Computed maximum atomic spin moments for a set of crystals that contain palladium

Here we compare 9 crystals that contain palladium in terms of their maximum atomic spin moments. The values were computed with WC, using Quantum ESPRESSO 7.5. All structures were first relaxed with PBE and then used as they were. Only the mean atomic mass is not a calculated quantity here. It is determined by the chemical formula.

```
crystal     structure  mean atomic mass (u)  max. spin moment of an atom (μB)
PdRuOs4          Cmme                   161                              0.00
MnPdSb          I-4m2                    94                              4.02
CoPd          WC type                    83                              2.04
MnFeNi3Pd3       P4mm                    76                              3.50
Fe4PdRu          Cmme                    72                              2.77
Co3Pd            R-3m                    71                              1.81
Fe2CoPd        P4/mmm                    69                              2.90
Fe3Pd           P-6m2                    68                              2.79
Al2Ni9Pd       P4/mmm                    57                              0.51
```

Knowing the maximum atomic spin moment of a crystal here tells us little about its mean atomic mass, since the two do not appear to be related in any clear way. For the 4 crystals that contain iron, the maximum atomic spin moment averages 2.99 μB. The other crystals in the table average 1.68 μB.